### Distance to the site's neighbours and change in volume per atom computed for a set of point defects in crystals that contain antimony

The distance to the site's neighbours and change in volume per atom given here for 9 point defects in crystals that contain antimony are results of PBE+D4 calculations run in CP2K.

| crystal | crystal structure | defect | mean distance to neighbours (Å) | change in volume (%) |
|---|---|---|---|---|
| Al4BSbAs4 | Cm | 25% Zn | 2.46 | -1.326 |
| AlGaInSb3 | P3m1 | Si-doped, cell of 24 atoms | 2.46 | -2.680 |
| GaAlSb2 | P3m1 | 16.7% Si | 2.61 | 0.087 |
| AlInSbP | R3m | 14.3% S | 2.61 | 1.141 |
| Ga2In2SbAs3 | Pm | Cd-doped, cell of 32 atoms | 2.67 | -0.543 |
| SbSBr | Pnma | Se-doped, cell of 24 atoms | 2.74 | 1.135 |
| BiSbTe3 | R-3m | 16.7% P | 2.74 | -7.694 |
| BiSb3Te6 | R3m | 16.7% P | 2.74 | -7.632 |
| AlIn2SbP2 | P3m1 | Te-doped, cell of 24 atoms | 2.83 | 3.489 |

Sorting by the distance to the site's neighbours gives no clear order in the change in volume per atom. The largest change in volume per atom in the table belongs to Te-doped AlIn2SbP2, at 3.489 %, and the smallest to BiSbTe3 with 16.7% P, at -7.694 %.